For 10 sheets that contain selenium, the table gives the band gap and electron affinity as calculated with PBEsol in CP2K 2026.2.

```
crystal     band gap (eV)  electron affinity (eV)
Hf4Se5S3             0.51                   5.156
BiSbSe3              0.60                   5.013
Hf2Se3S              0.50                   5.112
GeSe                 0.89                   3.808
Bi6Te6SeS2           0.88                   4.409
ZrHfSeS3             0.60                   5.445
Hf4SeS7              0.98                   5.245
TiTeSe               0.00                   5.268
Sn3Se2S4             0.93                   5.580
WMoSe2S2             1.67                   3.845
```

At the top of the range of band gap is WMoSe2S2 with 1.67 eV. At the bottom is TiTeSe with 0.00 eV. For these crystals, the electron affinity does not follow the band gap in any clear way.